We calculate elastic constant C33, density of states near the Fermi level, Debye temperature and minimum optical phonon frequency for 11 crystals of space group P4/mmm with r2SCAN, using the unnamed plane-wave code, and list them below.

```
crystal    C33 (GPa)  DOS within 0.2 eV of the Fermi level (states/eV per atom)  elastic Debye temperature (K)  min. optical phonon at Γ (cm⁻¹)
ZrHfAsC        384.4                                                        0.3                            453                            −75.3
TiTaCN         698.3                                                        0.3                            680                            215.4
Al4Ni3Ru       271.6                                                        0.3                            570                            164.9
AlCo2W         387.5                                                        0.4                            531                            154.9
ZnCdCu2O4      217.6                                                        0.5                            378                             90.4
Ta2Al5Rh       245.5                                                        0.5                            428                             85.3
Cu2AgRh        200.9                                                        0.6                            292                             40.6
Al5RhMo2       254.2                                                        0.7                            468                             99.8
CoRuMo2        426.8                                                        0.9                            473                            140.1
AgRh3          267.9                                                        1.0                            388                             99.2
AgRu3          292.6                                                        1.2                            410                            106.6
```

At the top in elastic constant C33 stands TiTaCN with 698.3 GPa, at the bottom Cu2AgRh with 200.9 GPa. As a rule, where the elastic constant C33 is higher, the Debye temperature is higher too. Not every pair follows the rule. The elastic constant C33 of AgRu3 is higher than that of Al5RhMo2, 292.6 GPa against 254.2 GPa, yet its Debye temperature, 410 K, is lower than that of Al5RhMo2, 468 K. The elastic constant C33 hardly separates Al4Ni3Ru (271.6 GPa) from AgRh3 (267.9 GPa), yet the Debye temperature does: 570 K for the first, 388 K for the second. Crystals that contain rhodium (4 in the table) average 242.1 GPa in elastic constant C33, against 382.7 GPa for the others. The table lists imaginary frequencies as negative numbers. Where one appears, the structure is not stable in this form. Calculations like these leave open whether each crystal can actually be made. Some are purely hypothetical.